### Bulk modulus, effective electron mass and transverse speed of sound of crystals that contain oxygen

So what we're looking at is bulk modulus, effective electron mass and transverse speed of sound for 16 crystals that contain oxygen, all calculated with PBEsol in VASP 6.6.1.

```
crystal    structure  bulk modulus (GPa)  electron mass (mₑ)  transverse speed of sound (km/s)
SiO2            Ima2                  26                0.60                               3.2
Ba4S3O         Pm-3m                  50                0.44                               2.4
ZrHfSeO3        Pmm2                  68                0.46                               2.1
YBi2ClO4      P4/mmm                  78                0.25                               2.3
SrPbO3          Imma                 117                0.42                               2.4
MgZnO2           R3m                 133                0.24                               3.2
Hf2ZnCdO6         R3                 159                0.41                               2.3
MgO        rock salt                 161                0.34                               6.0
NaTaO2      P6_3/mmc                 166                2.86                               3.5
Sr2ZrTiO6      Fm-3m                 175                0.57                               4.4
MoTeO6          P4mm                 181                0.34                               4.8
Al3BiO6           R3                 187                0.60                               3.9
HfGeO4        I4_1md                 218                0.33                               3.6
HfGeO4       P-42_1m                 223                0.42                               3.8
Si2GeSnO8       Immm                 248                0.30                               5.0
HfSiO4          Cmmm                 259                0.52                               4.3
```

For effective electron mass, the two ends are NaTaO2 at 2.86 mₑ and MgZnO2 at 0.24 mₑ. So here the bulk modulus doesn't follow the effective electron mass in any obvious way. So a word of caution: whether every crystal here can be made is not something these calculations show, and a few are known only on paper.